## A table of defect formation energy, outward shift of the neighbours and maximum shift of a host atom for oxygen vacancies in crystals that contain oxygen

The table below lists the defect formation energy, outward shift of the neighbours and maximum shift of a host atom of 10 oxygen vacancies in crystals that contain oxygen, all calculated with PBE in CP2K 2026.2.

| crystal | crystal structure | defect | defect formation energy (eV) | mean outward shift of neighbours (Å) | max. shift of a host atom (Å) |
|---|---|---|---|---|---|
| HfTi3O8 | Pm | O vacancy (site 6 of 8), cell of 23 atoms | 6.160 | -0.12 | 0.5 |
| ZrHfO4 | I4_1/a | O vacancy, cell of 23 atoms | 5.946 | -0.08 | 0.2 |
| Hf3TiO8 | I-42m | O vacancy (4-fold site), cell of 23 atoms | 5.662 | -0.14 | 0.2 |
| MgZn5O6 | P3m1 | O vacancy (site 6 of 6), cell of 35 atoms | 5.055 | -0.05 | 0.3 |
| PbTiO3 | P4mm | O vacancy (1-fold site), cell of 29 atoms | 5.046 | 0.10 | 0.1 |
| TiO2 | Pnma | O vacancy (3-fold site), cell of 23 atoms | 5.006 | 0.01 | 0.3 |
| Cd2WMoO8 | P2 | O vacancy (site 4 of 4), cell of 23 atoms | 4.016 | 0.39 | 0.8 |
| GeSn3O8 | P2/m | O vacancy (site 1 of 4), cell of 23 atoms | 3.490 | -0.02 | 0.3 |
| SrCaRu2O6 | Amm2 | O vacancy (site 4 of 4), cell of 29 atoms | 3.417 | -0.04 | 0.2 |
| ReTcO6 | P4/mmm | O vacancy (next to 2 Re), cell of 31 atoms | 3.298 | 0.06 | 0.2 |

Across the table, defect formation energies run from 3.298 eV for the O vacancy in ReTcO6 to 6.160 eV for the O vacancy in HfTi3O8. A higher defect formation energy generally goes with a smaller outward shift of the neighbours here, although individual crystals may not follow it. The rule does not hold for every pair. The O vacancy in PbTiO3 has a higher defect formation energy than the O vacancy in SrCaRu2O6 (5.046 eV against 3.417 eV), yet a larger outward shift of the neighbours (0.10 Å against -0.04 Å). The 3 crystals that contain hafnium have a mean defect formation energy of 5.923 eV, against 4.190 eV for the rest.